Listed below are 15 crystals of space group P1 that contain sulfur together with their volume per atom and longitudinal speed of sound. These quantities were computed at the MACE-MPA-0 level, and MACE was used for all calculations.

```
crystal	volume per atom (Å³)	longitudinal speed of sound (km/s)
MgCd2HgS4	25.693	3.86
Na10In2Se3S5	25.373	3.60
Na3AgGe2S6	25.023	3.97
La8Se7SO4	24.402	4.16
NaAg3Ge2S6	23.854	3.72
La8SeS7O4	22.977	4.61
Mg4Se3S5	22.417	4.73
Hf2Sn2SeS7	21.058	4.21
MgTiS3	20.166	5.15
Cu4SiGeS6	18.229	5.19
ZrHfV2S8	18.101	5.20
BPS3O	17.549	5.71
SiGe3C2S2O2	17.317	4.93
ZrHf3Te2S2O4	16.776	4.36
Si3GeC2S2O2	16.628	5.75
```

Crystals with a higher longitudinal speed of sound tend to have a smaller volume per atom. An exception is found for MgTiS3 and ZrHf3Te2S2O4. The longitudinal speed of sound of MgTiS3 is higher (5.15 km/s against 4.36 km/s), yet its volume per atom is larger (20.166 Å³ against 16.776 Å³). The highest longitudinal speed of sound in the table is found for Si3GeC2S2O2 (5.75 km/s), and the lowest for Na10In2Se3S5 (3.60 km/s). For the 3 crystals that contain sodium, the longitudinal speed of sound averages 3.76 km/s, against 4.82 km/s for all other entries.